### Volume per atom, formation energy and density for a set of crystals that contain titanium

All entries are calculated values: the volume per atom, formation energy and density of 13 crystals that contain titanium, computed with PET-OMat-S using UPET.

| crystal | structure | volume per atom (Å³) | formation energy (eV/atom) | density (g/cm³) |
|---|---|---|---|---|
| Ti4MoAs4C | P3m1 | 15.511 | -0.54 | 6.414 |
| TiS | R-3m | 15.274 | -1.34 | 4.345 |
| TiSeSN2 | I-4m2 | 14.553 | 0.01 | 4.266 |
| TiNbGe2 | Pmmm | 16.686 | -0.34 | 7.117 |
| TiSnS4 | P-4m2 | 22.323 | -0.79 | 3.655 |
| Ti8Al4CN3 | P-3m1 | 13.455 | -1.08 | 4.203 |
| Ti3Ag | Pm-3n | 16.954 | 0.00 | 6.157 |
| ZrHfTi2N4 | P2/m | 10.811 | -1.77 | 8.092 |
| Y2TiGe2 | P4/mbm | 21.862 | -0.73 | 5.635 |
| TiW | R-3m | 16.622 | 0.27 | 11.574 |
| TiNb5Ru7W | Amm2 | 15.856 | -0.18 | 10.501 |
| Zr4Ti4CuAg3 | I4mm | 18.925 | -0.06 | 6.899 |
| TiNb7N8 | P2/m | 10.895 | -1.03 | 7.718 |

TiW and TiSnS4 mark the two ends of the density range, at 11.574 g/cm³ and 3.655 g/cm³ respectively. A comparison of the formation energy and density columns reveals no consistent trend.